# Computed values of mean nearest-neighbour distance and surface energy: films with (10-10) faces

Values of mean nearest-neighbour distance and surface energy are given for 10 films with (10-10) faces. All were calculated with EAM in LAMMPS 22 Jul 2025.

```
crystal        crystal structure    film  mean nearest-neighbour distance (Å)  surface energy (J/m²)
Ni2Cu7(10-10)              P-31m   3.7 Å                                2.492                   2.51
TaCo2(10-10)            P6_3/mmc   8.1 Å                                2.466                   2.35
Al2Co(10-10)               P-3m1   4.8 Å                                2.493                   2.05
Cu(10-10)               P6_3/mmc   4.5 Å                                2.507                   1.58
ZrTi2(10-10)              P6/mmm   8.1 Å                                2.814                   1.42
TaAl(10-10)                 R-3m   6.8 Å                                2.775                   1.42
AlCu(10-10)                 R-3m   7.1 Å                                2.514                   1.36
Al2Cu(10-10)               P-3m1  12.3 Å                                2.652                   1.28
Al(10-10)                    hcp  12.4 Å                                2.739                   0.69
Mg(10-10)                    hcp  11.0 Å                                3.139                   0.38
```

Crystals with a higher surface energy tend to have a smaller mean nearest-neighbour distance. Against the trend, ZrTi2(10-10), although its surface energy (1.42 J/m²) is higher than that of Al2Cu(10-10) (1.28 J/m²), has a mean nearest-neighbour distance of 2.814 Å, which is larger than the 2.652 Å of Al2Cu(10-10). Of all entries, Ni2Cu7(10-10) has the highest surface energy, 2.51 J/m², and Mg(10-10) the lowest surface energy, 0.38 J/m².